These 12 films with (010) faces are listed with their mean nearest-neighbour distance and surface energy, which we calculated with PBEsol in the unnamed code.

```
crystal        crystal structure    film  mean nearest-neighbour distance (Å)  surface energy (J/m²)
TiNbB2(010)                 Amm2   9.8 Å                               2.0513                  3.807
TaV2MoC4(010)               C2/m   4.5 Å                               2.0465                  3.364
Nb4CN(010)                P2_1/m   6.2 Å                               2.0817                  3.158
Ti3NbCN3(010)                 Cm   6.0 Å                               2.0109                  3.093
TiCoMo(010)                 Ima2   5.8 Å                               2.4000                  2.949
TiSi2(010)                  Fddd  10.2 Å                               2.5018                  2.211
HfO2(010)                   Pnma   4.9 Å                               2.0051                  1.058
Sr2MgSb2(010)             Cmc2_1   8.8 Å                               2.9958                  0.624
Zn2SeS(010)                   Cm   9.7 Å                               2.3129                  0.459
AuSn2Sb2(010)               Aea2  13.1 Å                               2.7537                  0.328
Mg2SnS3(010)                Immm   8.2 Å                               2.6107                  0.321
ZnCdTe2(010)                  Cm  11.1 Å                               2.6474                  0.287
```

Looking at surface energy, the range runs from 0.287 J/m² for ZnCdTe2(010) up to 3.807 J/m² for TiNbB2(010). On the whole, the crystals with a higher surface energy are the ones with a smaller mean nearest-neighbour distance. Nb4CN(010) breaks this: its surface energy is higher than that of HfO2(010), 3.158 J/m² against 1.058 J/m², yet its mean nearest-neighbour distance is larger, 2.0817 Å against 2.0051 Å.